## Computed band gap and elastic constant C33 of crystals of two elements

The table below collects the band gap and elastic constant C33 of 15 crystals of two elements, all of which were calculated at the rev-vdW-DF2 level with VASP.

```
crystal            band gap (eV)  C33 (GPa)
HgCl2 (R-3m)                1.84      23.81
ZrS2 (CdI2 type)            0.74      40.67
SeI2 (rutile)               0.71      47.77
As3P (R-3m)                 0.00      43.04
TeBr2 (rutile)              0.64      34.18
BP (R3m)                    0.82      23.40
Sb4Se3 (R-3m)               0.00      44.92
HgS (P3_221)                1.15      49.05
PtTe2 (CdI2 type)           0.00      60.16
LiCl (I4/mmm)               5.49      18.97
HC (P-3m1)                  3.55      28.21
CaCl2 (R-3m)                5.10      17.80
SnTe2 (R-3m)                0.00      73.16
SiSe2 (I-42d)               2.17      42.88
NiBr2 (CdI2 type)           0.42      26.95
```

At one end of the range of elastic constants C33 stands SnTe2 with 73.16 GPa, at the other CaCl2 with 17.80 GPa. The data suggest that the elastic constant C33 is generally lower in crystals whose band gap is larger.

One departure from the trend concerns HgS and NiBr2. Although the band gap of HgS is larger, at 1.15 eV compared with 0.42 eV, its elastic constant C33 is higher, 49.05 GPa against 26.95 GPa. A similar exception appears for HC and BP. Here HC shows the larger band gap (3.55 eV versus 0.82 eV), and yet the elastic constant C33 of HC, 28.21 GPa, is higher than the 23.40 GPa obtained for BP. For the 3 crystals that contain chlorine, the mean elastic constant C33 comes to 20.19 GPa, and for the remaining crystals to 42.87 GPa.